**Young's modulus and band gap of crystals that contain tellurium**

For 20 crystals that contain tellurium, the Young's modulus and band gap were calculated with r2SCAN in the unnamed plane-wave code and collected in the table below.

```
crystal,Young's modulus (GPa),band gap (eV)
Zr12MnNiTe4 (P-62m),160,0.00
ZrSnTe (P4/nmm),142,0.00
Mg6TeSe5 (C2/m),105,2.03
La3TeS2 (I4/mmm),90,0.00
MgNi5Te6 (P-31m),69,0.00
Pb3Te2S (P-3m1),68,0.91
Cu4SiGeTe6 (Cm),67,0.00
SnPb3Te4 (Cmmm),67,0.63
Cu2HgSnTeSeS2 (Cm),58,0.00
ZnAl2Te4 (P-42m),58,2.00
Zn5CdTe5S (P3m1),57,0.67
Al2GaCd3Bi3Te3 (Cm),50,0.00
ZnCd2HgTe4 (Cm),43,0.75
Cd3HgTe4 (P-43m),38,0.69
HgCdTe2 (P-4m2),37,0.28
Mg2Cd3Te5 (I-4m2),37,1.81
MgHgTe2 (R3m),36,0.61
In2HgTe4 (I-42m),36,0.87
CdAg2SnTe3S (Cc),36,0.18
Hg2TeS (P-4m2),24,0.00
```

Zr12MnNiTe4 came out with the highest Young's modulus (160 GPa), while Hg2TeS had the lowest (24 GPa). No clear connection between the band gap and the Young's modulus appeared in these data. The 7 crystals that contain mercury had a mean Young's modulus of 39 GPa, the others one of 77 GPa.

Whether every crystal in this data set can be made was not shown by these calculations. Some are known only on paper.